For 14 point defects in crystals that contain aluminium, the table gives the change in volume per atom, distance to the site's neighbours and substitution energy. These values come from calculations with PBEsol, carried out in VASP.

```
crystal      crystal structure                                                                defect  change in volume (%)  mean distance to neighbours (Å)  substitution energy (eV)
Al2SiO5                    P-1                                            Pb-doped, cell of 32 atoms                  7.67                             2.24                      7.96
AlAgS2                   I-42d                                            Hg-doped, cell of 32 atoms                  1.83                             2.51                      3.39
AlB2                    P6/mmm                                            Cd-doped, cell of 24 atoms                  4.07                             2.48                      2.43
Al3Pt2                   P-3m1  Sn-doped, −0.8% biaxial strain in the (0001) plane, cell of 45 atoms                  0.58                             2.87                      1.32
Ti4Nb3Al9               P4/mmm                                            Mg-doped, cell of 32 atoms                  0.89                             2.85                      1.13
Ti2Al2RhRu3             P4/mmm                                            Au-doped, cell of 32 atoms                  1.01                             2.86                      1.05
Al2Ga2As3P                  Pm                                            Zn-doped, cell of 32 atoms                 -0.30                             2.41                      0.78
AlGaAsN                   P3m1                                            Si-doped, cell of 32 atoms                 -0.23                             2.30                      0.48
LiAlS2                     R3m                                            Mg-doped, cell of 28 atoms                  1.23                             2.48                      0.25
Sc4AlN5                   I4/m                                            Ti-doped, cell of 30 atoms                 -1.59                             2.13                      0.10
AlIn2Sb3                  P3m1                                            Mg-doped, cell of 36 atoms                 -0.45                             2.76                     -0.06
Al2CoAg                 P4/mmm     Cu-doped, −3% biaxial strain in the (001) plane, cell of 32 atoms                 -1.21                             2.76                     -0.08
KNa3Al2In2               P-4m2                                            Sn-doped, cell of 32 atoms                  0.25                             3.23                     -0.12
AlBSb2                   P-4m2                                            Ge-doped, cell of 32 atoms                  3.24                             2.73                     -0.75
```

No crystal in the table exceeds Sn-doped KNa3Al2In2 in distance to the site's neighbours, which reaches 3.23 Å there, and none falls below Ti-doped Sc4AlN5, at 2.13 Å. If we set the substitution energy against the distance to the site's neighbours, no clear pattern emerges for these crystals.

The defects are neutral, and their energies refer to atoms exchanged with the pure elements.